# Crystals of space group Pmn2_1 that contain tin: band gaps

The table below gives the band gaps of 9 crystals of space group Pmn2_1 that contain tin, calculated with PBE in SIESTA. I should add that the mean atomic mass comes from the formula, not from the calculations.

\begin{tabular}{lrr}
\hline
crystal & band gap (eV) & mean atomic mass (u) \\
\hline
NiCuAuSn & 0.00 & 109.48 \\
CoAgSn2 & 0.00 & 101.06 \\
Sn2SeS & 0.73 & 87.11 \\
NiRuSiSn & 0.00 & 76.64 \\
Ti2SiSn & 0.00 & 60.63 \\
HfSnO4 & 1.87 & 60.20 \\
WSnO5 & 1.02 & 54.65 \\
Li2CdSnS4 & 1.89 & 46.66 \\
ZrSnO4 & 1.83 & 45.66 \\
\hline
\end{tabular}

There is a general tendency for the mean atomic mass to be lower where the band gap is larger. An exception can be seen in Sn2SeS, whose band gap (0.73 eV) is larger than that of Ti2SiSn (0.00 eV), while its mean atomic mass (87.11 u) is higher than that of Ti2SiSn (60.63 u). Averaged over the 3 crystals that contain oxygen, the band gap is 1.57 eV. For the remaining crystals it is 0.44 eV.